The table lists the maximum zone-centre phonon frequency without LO shift, volume per atom and minimum optical phonon frequency of 17 crystals of space group P6/mmm, as calculated with SevenNet-0 in SevenNet 0.13.0.

```
crystal     max. phonon at Γ, no LO shift (cm⁻¹)  volume per atom (Å³)  min. optical phonon at Γ (cm⁻¹)
TiB2                                       788.2                  8.59                            349.8
Li3N                                       789.3                 11.22                           -133.6
ThNi2H2                                    777.4                 11.43                           -186.3
ThCo2H2                                    694.0                 11.67                           -696.1
ThCu2H2                                   1045.3                 12.38                             39.7
Zn4CuRu                                    219.9                 13.76                            -48.5
Mn3ZnGe2                                   301.4                 14.91                            -74.9
SrGdCu10                                   270.2                 15.55                             54.3
SrLaCu10                                   258.1                 15.89                             57.4
BaHfAl6Ni4                                 477.1                 16.29                            -47.5
NaAlPt3                                    386.4                 17.51                             50.2
NbFe6Pb6                                   175.9                 18.70                            -57.1
ScRe6Sn6                                   227.0                 19.22                            -77.7
Li3P                                       475.1                 20.59                             93.5
ThAu2                                      121.2                 22.79                             40.3
CaLi5                                      314.5                 23.80                             90.2
BaGa2                                      148.2                 29.74                             51.4
```

For BaGa2 a volume per atom of 29.74 Å³ was obtained, the largest in the set, and for TiB2 one of 8.59 Å³, the smallest. Crystals with a larger volume per atom tend to have a lower maximum zone-centre phonon frequency without LO shift.

An exception is found in Li3P and Zn4CuRu: the volume per atom of Li3P is larger (20.59 Å³ against 13.76 Å³), yet its maximum zone-centre phonon frequency without LO shift is higher (475.1 cm⁻¹ against 219.9 cm⁻¹). A mean volume per atom of 11.83 Å³ is found for the 3 crystals that contain hydrogen, compared with 17.75 Å³ for the rest.

The phonon frequencies are tabulated with imaginary frequencies given a negative sign. An imaginary frequency signals that the structure, as set up, is not stable.